**Minimum direct gaps across a set of crystals of two elements**

These 7 crystals of two elements are listed with their minimum direct gaps, which we calculated with G0W0@PBE in VASP. Structure relaxation was done first, with r2SCAN, and the values here build on those structures. Mean atomic mass is read off the composition, so it is not a result of the runs.

```
crystal  structure  mean atomic mass (u)  minimum direct gap (eV)
AlF3     ReO3 type                 20.99                   13.350
CaF2        Pmc2_1                 26.02                   10.590
ZrO2      P4_2/mnm                 41.07                    5.085
AlAs      wurtzite                 50.95                    2.574
SiGe2         P3m1                 57.78                    1.387
Cu2Se        Pn-3m                 68.69                    2.263
Cs3Bi        Fm-3m                151.93                    1.299
```

Mean atomic mass and minimum direct gap roughly move against each other: where the mean atomic mass is higher, the minimum direct gap is mostly smaller. Take Cu2Se and SiGe2: the mean atomic mass is higher for Cu2Se (68.69 u against 57.78 u), but the minimum direct gap is larger (2.263 eV against 1.387 eV). AlF3 has the largest minimum direct gap in the table, 13.350 eV, while Cs3Bi has the smallest, 1.299 eV.